We calculated the substitution energy, change in volume per atom and distance to the site's neighbours of 11 platinum-doped crystals at the PBE level with VASP. The values are listed in the table below.

```
crystal	crystal structure	defect	substitution energy (eV)	change in volume (%)	mean distance to neighbours (Å)
LiAg2Sn	Heusler	Pt-doped, cell of 32 atoms	-0.735	-1.0	2.8018
Fe3Co2Ni	P-3m1	Pt-doped, cell of 36 atoms	-0.212	1.4	2.5617
AlNi	CsCl type	Pt-doped, cell of 32 atoms	-0.521	1.5	2.5832
Nb2MnCoSb2	R3m	Pt-doped, cell of 24 atoms	0.235	2.2	2.7152
AlRu	CsCl type	Pt-doped, cell of 32 atoms	-1.348	0.2	2.6446
ZnPd	P4/mmm	Pt-doped, cell of 32 atoms	-0.040	0.1	2.7520
CoSi	CsCl type	Pt-doped, cell of 32 atoms	1.142	2.7	2.5313
Ni	fcc	Pt-doped, cell of 27 atoms	-0.176	2.0	2.5405
FeNiB	Amm2	Pt-doped, cell of 24 atoms	0.465	2.8	2.5487
NiRu	R-3m	Pt-doped, cell of 32 atoms	-0.226	1.1	2.6546
CoNi3Si8	Pm-3m	Pt-doped, cell of 24 atoms	0.123	3.1	2.4611
```

There is a broad tendency for the substitution energy to increase with the change in volume per atom: entries with a larger change in volume per atom mostly show a higher substitution energy. A comparison of Pt-doped AlNi and Pt-doped ZnPd runs against this tendency. Pt-doped AlNi has the larger change in volume per atom of the two (1.5 % against 0.1 %), while its substitution energy (−0.521 eV) is lower than that of Pt-doped ZnPd (−0.040 eV). The same departure from the trend is seen for Pt-doped CoNi3Si8 and Pt-doped CoSi: the change in volume per atom is larger for Pt-doped CoNi3Si8 (3.1 %) than for Pt-doped CoSi (2.7 %), but the substitution energy of Pt-doped CoNi3Si8 (0.123 eV) is lower than that of Pt-doped CoSi (1.142 eV).